### Calculated mean nearest-neighbour distance and surface energy of films that contain silicon

Runs with PET-OMAD-S in UPET 0.3.1 give the mean nearest-neighbour distance and surface energy of 12 films that contain silicon shown below.

| crystal | crystal structure | film | mean nearest-neighbour distance (Å) | surface energy (J/m²) |
|---|---|---|---|---|
| Ca2Si(111) | antifluorite | 8.3 Å | 3.06 | 0.5 |
| HfSi(010) | NiAs type | 9.7 Å | 2.66 | 1.5 |
| Ta2Si(101) | I4/mcm | 3.9 Å | 2.56 | 2.6 |
| ZrSiS(100) | P4/nmm | 5.3 Å | 2.53 | 1.9 |
| VWSi4(010) | Cmmm | 7.8 Å | 2.51 | 2.5 |
| TiTaSi4(110) | F222 | 8.3 Å | 2.46 | 2.6 |
| TiNbSi4(110) | F222 | 6.2 Å | 2.45 | 2.5 |
| PtIrSi2(010) | Pmc2_1 | 12.2 Å | 2.36 | 2.4 |
| Pt2SiGe(010) | Pmc2_1 | 6.1 Å | 2.36 | 1.8 |
| AlSiP3(001) | Pnma | 12.1 Å | 2.24 | 0.8 |
| Ti2SiC(100) | Imm2 | 5.9 Å | 2.06 | 2.3 |
| Si3C(11-20) | P3m1 | 6.7 Å | 1.98 | 0.8 |

Splitting the table gives a mean surface energy of 2.5 J/m² for the 3 crystals that contain titanium and 1.6 J/m² for the rest. The table shows no consistent connection between surface energy and mean nearest-neighbour distance.